The volume per atom, shear modulus and effective electron mass were calculated for 9 crystals of four elements. The method is PBE. The program is VASP 6.6.1.

```
crystal,structure,volume per atom (Å³),shear modulus (GPa),electron mass (mₑ)
AlGaAg2O4,P-3m1,11.93,52.73,0.4
Li8SiGeO8,Amm2,9.54,52.64,0.6
Al6SbAs2P3,C2,23.12,40.74,0.3
Al3InSbAs3,R3m,26.50,32.40,0.1
NaScPBr,R3m,23.84,19.27,1.6
Mg2Cd2TeS3,P3m1,26.78,16.41,0.1
MgZnCd2Te4,Cm,34.07,14.67,0.1
SrLi4S2Br2,P4/mmm,23.89,13.76,0.7
Rb2CaZnBr6,Fm-3m,33.60,10.03,0.3
```

The shear modulus is highest for AlGaAg2O4 (52.73 GPa) and lowest for Rb2CaZnBr6 (10.03 GPa). Crystals with a higher shear modulus mostly have a smaller volume per atom. The tendency does not hold for Mg2Cd2TeS3 and SrLi4S2Br2. The shear modulus of Mg2Cd2TeS3 is higher (16.41 GPa, against 13.76 GPa for SrLi4S2Br2). Its volume per atom is larger (26.78 Å³, against 23.89 Å³). Mean shear modulus of the 3 crystals that contain aluminium: 41.96 GPa. Mean shear modulus of the others: 21.13 GPa. These calculations do not show whether all of these crystals can be made. Some exist only on paper.